Computed lattice parameter a, Poisson's ratio and longitudinal speed of sound across crystals with the zinc-blende structure

This table collects calculated lattice parameter a, Poisson's ratio and longitudinal speed of sound for 7 crystals with the zinc-blende structure, obtained with CHGNet 0.3.0 in the chgnet package.

\begin{tabular}{lrrr}
\hline
crystal & a (Å) & Poisson's ratio & longitudinal speed of sound (km/s) \\
\hline
ZnS & 5.45 & 0.372 & 4.4 \\
HgS & 6.00 & 0.391 & 3.3 \\
CdS & 5.94 & 0.436 & 3.3 \\
AlAs & 5.73 & 0.451 & 4.2 \\
MgTe & 6.51 & 0.454 & 4.2 \\
CdTe & 6.63 & 0.458 & 2.4 \\
HgSe & 6.28 & 0.476 & 2.5 \\
\hline
\end{tabular}

Of all entries, ZnS has the highest longitudinal speed of sound, 4.4 km/s, and CdTe the lowest, 2.4 km/s. As a tendency, lattice parameter a and longitudinal speed of sound move in opposite directions across these crystals. Against this tendency, MgTe combines a larger lattice parameter a than HgS (6.51 Å against 6.00 Å) with a longitudinal speed of sound that is higher (4.2 km/s against 3.3 km/s).